**Surface energy and mean nearest-neighbour distance for films that contain nickel**

For 15 films that contain nickel, the table shows surface energy and mean nearest-neighbour distance. These are results of PBE calculations run in SIESTA.

<table>
<tr><th>crystal</th><th>crystal structure</th><th>film</th><th>surface energy (J/m²)</th><th>mean nearest-neighbour distance (Å)</th></tr>
<tr><td>NiRu(10-10)</td><td>R-3m</td><td>6.0 Å</td><td>2.740</td><td>2.50</td></tr>
<tr><td>NiSi(110)</td><td>Pnma</td><td>8.4 Å</td><td>1.997</td><td>2.25</td></tr>
<tr><td>Zn2NiCu(110)</td><td>P4/mmm</td><td>7.7 Å</td><td>1.831</td><td>2.49</td></tr>
<tr><td>MgTiNi2Bi2(11-20)</td><td>R3m</td><td>8.6 Å</td><td>1.087</td><td>2.52</td></tr>
<tr><td>Ni4W(001)</td><td>I4/m</td><td>3.6 Å</td><td>3.032</td><td>2.41</td></tr>
<tr><td>VNiF(11-20)</td><td>R3m</td><td>3.9 Å</td><td>1.462</td><td>2.12</td></tr>
<tr><td>Ni2SiGe(110)</td><td>Pmm2</td><td>9.1 Å</td><td>0.873</td><td>2.35</td></tr>
<tr><td>NiCuRu2(11-20)</td><td>R-3m</td><td>6.5 Å</td><td>2.529</td><td>2.50</td></tr>
<tr><td>In2Ni3Bi2(010)</td><td>C2/m</td><td>10.4 Å</td><td>0.967</td><td>2.63</td></tr>
<tr><td>NiIrGe2(100)</td><td>Pmn2_1</td><td>3.6 Å</td><td>1.297</td><td>2.44</td></tr>
<tr><td>Fe2CoNi(110)</td><td>P4/mmm</td><td>6.1 Å</td><td>2.307</td><td>2.41</td></tr>
<tr><td>VNi2(001)</td><td>Immm</td><td>15.0 Å</td><td>2.934</td><td>2.51</td></tr>
<tr><td>Ni3Sn2Sb2(001)</td><td>C2/m</td><td>10.4 Å</td><td>0.802</td><td>2.59</td></tr>
<tr><td>BaNi2P2(101)</td><td>I4/mmm</td><td>7.5 Å</td><td>0.905</td><td>2.43</td></tr>
<tr><td>BaNiCuAs2(100)</td><td>I-4m2</td><td>6.3 Å</td><td>0.927</td><td>2.55</td></tr>
</table>

Of the crystals listed, Ni4W(001) has the highest surface energy (3.032 J/m²). The lowest belongs to Ni3Sn2Sb2(001) (0.802 J/m²). The mean nearest-neighbour distance and the surface energy appear unrelated across this table. Fe2CoNi(110) (2.41 Å) and BaNi2P2(101) (2.43 Å) are close in mean nearest-neighbour distance, yet their surface energy values, 2.307 J/m² and 0.905 J/m², differ clearly.